## Calculated elastic constant C12, formation energy and elastic constant C33 of crystals that contain platinum

What follows is a table of 16 crystals that contain platinum together with their elastic constant C12, formation energy and elastic constant C33. The values are not measured but calculated, using SevenNet-l3i5 as implemented in SevenNet.

| crystal | C12 (GPa) | formation energy (eV/atom) | C33 (GPa) |
|---|---|---|---|
| FeNi2Pt (P-6m2) | 159.15 | 0.03 | 278.02 |
| Co6NiPt (P-6m2) | 167.37 | -0.02 | 382.25 |
| CoPt (WC type) | 225.29 | -0.04 | 349.63 |
| MnNi9Pt2 (P-3m1) | 152.82 | -0.06 | 325.49 |
| Fe3Pd3Pt2 (P-4m2) | 183.41 | -0.07 | 160.18 |
| Fe2Ni5Pt (P4/mmm) | 95.60 | -0.10 | 261.07 |
| CdPtPb (P4/nmm) | 67.61 | -0.20 | 92.66 |
| Nb2CuPt (P4/mmm) | 183.40 | -0.21 | 258.24 |
| Nb3AlPtMo3 (R3) | 155.79 | -0.31 | 284.17 |
| MnPtGe (P6_3/mmc) | 159.48 | -0.34 | 100.12 |
| PdPtSi (P6_3/mmc) | 299.42 | -0.45 | 180.73 |
| Co2NiPtSi8 (R3m) | 130.55 | -0.46 | 209.57 |
| Al10CuPt4 (I4/mmm) | 92.24 | -0.78 | 132.00 |
| Al3NiPt (P3m1) | 124.09 | -0.84 | 267.06 |
| BaPt2Se3 (P4_12_12) | 50.51 | -0.90 | 56.58 |
| Cs4NbPtF12 (P-3m1) | 11.55 | -2.67 | 8.72 |

The formation energy and the elastic constant C33 tend to go together: where the formation energy is higher, the elastic constant C33 is mostly higher as well. The tendency does not hold everywhere. Compared with Al3NiPt, CdPtPb has the higher formation energy (-0.20 eV/atom against -0.84 eV/atom) but an elastic constant C33 that is lower, 92.66 GPa against 267.06 GPa. A mean formation energy of -1.06 eV/atom is found for the 3 crystals that contain niobium, and of -0.33 eV/atom for the rest.